The table lists the maximum atomic spin moment, substitution energy and density of states near the Fermi level of 6 iron-doped crystals that contain ruthenium, calculated with PBEsol in VASP.

```
crystal,crystal structure,defect,max. spin moment of an atom (μB),substitution energy (eV),DOS within 0.4 eV of the Fermi level (states/eV per atom)
Co3Ru,P6_3/mmc,"Fe-doped, cell of 24 atoms",2.5,-0.35,1.4
IrRu,R-3m,"Fe-doped, cell of 32 atoms",2.1,0.06,0.9
Ru,hcp,"Fe-doped, cell of 36 atoms",1.2,0.23,0.8
AlRu,CsCl type,"Fe-doped, cell of 32 atoms",2.1,0.44,0.7
Ru3PbO8,C2/m,"Fe-doped, cell of 24 atoms",1.5,-0.18,0.6
Al4CoPtRu2,P4/mmm,"Fe-doped, cell of 32 atoms",0.1,0.61,0.5
```

A larger maximum atomic spin moment tends to go with a lower substitution energy. Compare Fe-doped AlRu with Fe-doped Ru3PbO8: Fe-doped AlRu has the larger maximum atomic spin moment (2.1 μB versus 1.5 μB) but the higher substitution energy (0.44 eV versus -0.18 eV). The substitution energy peaks at 0.61 eV for Fe-doped Al4CoPtRu2 and bottoms out at -0.35 eV for Fe-doped Co3Ru. The defects are neutral, and their energies refer to atoms exchanged with the pure elements.